## Degree of spin polarisation near the Fermi level, density of states near the Fermi level and net spin moment per atom of crystals that contain tantalum

This table gives degree of spin polarisation near the Fermi level, density of states near the Fermi level and net spin moment per atom for 7 crystals that contain tantalum, all values calculated with LDA in SIESTA. All structures are those obtained by prior relaxation with PBE.

| crystal | degree of spin polarisation (%) | DOS within 0.2 eV of the Fermi level (states/eV per atom) | net moment per atom (μB) |
|---|---|---|---|
| TaVO4 (Cmmm) | 91.1 | 0.601 | 0.328 |
| TiTaO4 (I-4m2) | 85.5 | 0.704 | 0.125 |
| ScTaFe3Pt3 (P-4m2) | 83.3 | 0.691 | 0.710 |
| TaCrS2O2 (Cmmm) | 54.4 | 0.403 | 0.460 |
| Ta2CrN3 (Immm) | 38.9 | 0.583 | 0.430 |
| Li2TaOsO6 (R3) | 31.3 | 0.527 | 0.163 |
| TaCrN2 (P3m1) | 8.5 | 0.520 | 0.335 |

The density of states near the Fermi level broadly follows the degree of spin polarisation near the Fermi level: crystals whose degree of spin polarisation near the Fermi level is higher mostly have a higher density of states near the Fermi level. Although the degree of spin polarisation near the Fermi level of TaCrS2O2 is higher than that of Li2TaOsO6 (54.4 % against 31.3 %), its density of states near the Fermi level is lower (0.403 states/eV per atom against 0.527 states/eV per atom). TaCrN2 has the lowest degree of spin polarisation near the Fermi level (8.5 %), and TaVO4 the highest (91.1 %). The 3 crystals that contain chromium have a mean degree of spin polarisation near the Fermi level of 33.9 %, the others one of 72.8 %.